Debye temperature, bulk modulus and density computed for crystals with the cubic perovskite structure

This table lists the Debye temperature, bulk modulus and density of 12 crystals with the cubic perovskite structure, calculated with rigid-ion Morse in LAMMPS.

| crystal | elastic Debye temperature (K) | bulk modulus (GPa) | density (g/cm³) |
|---|---|---|---|
| CaTiO3 | 756.69 | 178 | 3.96 |
| BaZrO3 | 552.20 | 180 | 6.21 |
| BaGeO3 | 530.55 | 189 | 7.13 |
| CaSnO3 | 592.86 | 159 | 5.31 |
| MgTiO3 | 792.81 | 172 | 3.61 |
| ScAlO3 | 805.33 | 186 | 4.00 |
| BaTiO3 | 539.68 | 163 | 6.04 |
| BaSnO3 | 490.69 | 154 | 7.19 |
| SrSnO3 | 534.86 | 155 | 6.27 |
| SrZrO3 | 597.74 | 182 | 5.24 |
| CaGeO3 | 748.11 | 215 | 5.07 |
| SrTiO3 | 630.19 | 169 | 5.05 |

Across the table, the Debye temperature mostly falls as the density rises, though not in every case. BaZrO3 and BaTiO3 run against the tendency: with a density of 6.21 g/cm³ against 6.04 g/cm³, BaZrO3 has the higher density, whereas its Debye temperature, 552.20 K against 539.68 K, is higher. Averaged over the 4 crystals that contain barium, the density is 6.64 g/cm³, while the remaining crystals average 4.81 g/cm³.